### Crystals that contain hydrogen compared by density, band gap, volume per atom and density of states near the Fermi level

What follows is a table of density, band gap, volume per atom and density of states near the Fermi level for 10 crystals that contain hydrogen, all of it calculated with PBEsol in VASP 6.6.1.

```json
[
  {"crystal": "SiH4 (Cmcm)", "density (g/cm³)": 1.569, "band gap (eV)": 0.00, "volume per atom (Å³)": 6.8, "DOS within 0.2 eV of the Fermi level (states/eV per atom)": 0.1},
  {"crystal": "Li4VH4 (I4/m)", "density (g/cm³)": 1.660, "band gap (eV)": 0.00, "volume per atom (Å³)": 9.2, "DOS within 0.2 eV of the Fermi level (states/eV per atom)": 0.1},
  {"crystal": "LiIn2H6 (P321)", "density (g/cm³)": 3.881, "band gap (eV)": 0.00, "volume per atom (Å³)": 11.5, "DOS within 0.2 eV of the Fermi level (states/eV per atom)": 0.1},
  {"crystal": "MgSnH3 (Cmcm)", "density (g/cm³)": 4.013, "band gap (eV)": 0.00, "volume per atom (Å³)": 12.1, "DOS within 0.2 eV of the Fermi level (states/eV per atom)": 0.2},
  {"crystal": "InBiH6 (Fm-3m)", "density (g/cm³)": 4.288, "band gap (eV)": 0.00, "volume per atom (Å³)": 16.0, "DOS within 0.2 eV of the Fermi level (states/eV per atom)": 0.1},
  {"crystal": "ZrVH3 (Cmcm)", "density (g/cm³)": 5.632, "band gap (eV)": 0.00, "volume per atom (Å³)": 8.6, "DOS within 0.2 eV of the Fermi level (states/eV per atom)": 0.6},
  {"crystal": "HfPbH6 (C2/m)", "density (g/cm³)": 9.649, "band gap (eV)": 0.00, "volume per atom (Å³)": 8.4, "DOS within 0.2 eV of the Fermi level (states/eV per atom)": 0.1},
  {"crystal": "HgHF (P4/nmm)", "density (g/cm³)": 10.163, "band gap (eV)": 0.00, "volume per atom (Å³)": 12.0, "DOS within 0.2 eV of the Fermi level (states/eV per atom)": 0.2},
  {"crystal": "TaH2 (fluorite)", "density (g/cm³)": 13.371, "band gap (eV)": 0.00, "volume per atom (Å³)": 7.6, "DOS within 0.2 eV of the Fermi level (states/eV per atom)": 0.4},
  {"crystal": "PtH (rock salt)", "density (g/cm³)": 18.270, "band gap (eV)": 0.00, "volume per atom (Å³)": 8.9, "DOS within 0.2 eV of the Fermi level (states/eV per atom)": 0.3}
]
```

The largest volume per atom in the table belongs to InBiH6, at 16.0 Å³, and the smallest to SiH4, at 6.8 Å³. There is no obvious pattern connecting the density of states near the Fermi level with the volume per atom in this set.